**Crystals that contain ruthenium: calculated densities of states near the Fermi level**

For 10 crystals that contain ruthenium, the densities of states near the Fermi level were calculated with TPSS using VASP, and the results are collected in the table. The calculations started from crystal structures that had been relaxed with r2SCAN. The mean atomic mass was derived from the formula of each crystal rather than calculated.

```
crystal,structure,DOS within 0.2 eV of the Fermi level (states/eV per atom),mean atomic mass (u)
TaRu,R-3m,1.072,141.01
TaRu6W,P4/mmm,1.035,121.40
TaCo3Ru3Mo,P-4m2,0.902,94.61
TiTaRu2,P4/mmm,0.765,107.74
RuMoN,P4/nmm,0.693,70.34
RuBiO3,R3m,0.656,71.61
RuBiO3,R3c,0.635,71.61
AlRuBi2O6,R-3,0.424,64.20
Ni2Ru2SiGe3,Pm,0.342,70.69
RuPbBi2O6,Pmm2,0.203,82.22
```

TaRu gave the highest density of states near the Fermi level of all the crystals listed (1.072 states/eV per atom), and RuPbBi2O6 gave the lowest density of states near the Fermi level (0.203 states/eV per atom). A higher density of states near the Fermi level tended to go with a higher mean atomic mass in this set. RuMoN did not follow this tendency. Its density of states near the Fermi level was higher than that of RuPbBi2O6 (0.693 states/eV per atom against 0.203 states/eV per atom), yet its mean atomic mass was lower, at 70.34 u against 82.22 u. Splitting the table gave a mean density of states near the Fermi level of 0.944 states/eV per atom for the 4 crystals that contain tantalum and of 0.492 states/eV per atom for the rest. The results did not tell us which of these crystals can actually be made, and some of them have so far existed only on paper.